Results for crystals that contain oxygen: shear modulus, bulk modulus and mean nearest-neighbour distance

We computed the shear modulus, bulk modulus and mean nearest-neighbour distance of 13 crystals that contain oxygen at the rigid-ion Morse level in LAMMPS, and the table gathers the values. We include the mean atomic mass for reference. It is obtained from the formula, not computed.

| crystal | structure | mean atomic mass (u) | shear modulus (GPa) | bulk modulus (GPa) | mean nearest-neighbour distance (Å) |
|---|---|---|---|---|---|
| BaSrZrSnO6 | P4/mmm | 53 | 97.5 | 168 | 2.23 |
| Sr2TiSnO6 | P4/mmm | 44 | 94.5 | 162 | 2.14 |
| MgCo3O4 | C2/m | 33 | 95.8 | 161 | 2.12 |
| Mg3ZnO4 | C2/m | 25 | 103.6 | 173 | 2.10 |
| ZnCoO2 | P-4m2 | 39 | 35.3 | 134 | 1.97 |
| MgZnO2 | Pmc2_1 | 30 | 34.2 | 134 | 1.97 |
| Li2MgGeO4 | C2/m | 22 | 60.6 | 135 | 1.95 |
| GeSnO4 | Pmmm | 43 | 130.1 | 244 | 1.94 |
| SiGeSn2O8 | P-1 | 39 | 131.7 | 247 | 1.87 |
| Li4GeO4 | P-1 | 18 | 33.0 | 69 | 1.83 |
| ZrTiGe4O12 | C2 | 35 | 59.5 | 111 | 1.74 |
| SrNiSi2O6 | C2/c | 30 | 60.2 | 112 | 1.73 |
| SiO2 | C2 | 20 | 18.9 | 57 | 1.60 |

Of all the entries, SiGeSn2O8 reaches the highest shear modulus (131.7 GPa), while SiO2 has the lowest shear modulus (18.9 GPa). Broadly, where the bulk modulus is higher, the shear modulus is higher too.

The trend does not hold for MgZnO2 and ZrTiGe4O12. Although the bulk modulus of MgZnO2 is higher (134 GPa versus 111 GPa), its shear modulus (34.2 GPa) is lower than that of ZrTiGe4O12 (59.5 GPa). Averaged over the 4 crystals that contain tin, the shear modulus is 113.4 GPa. For the remaining crystals it is 55.7 GPa.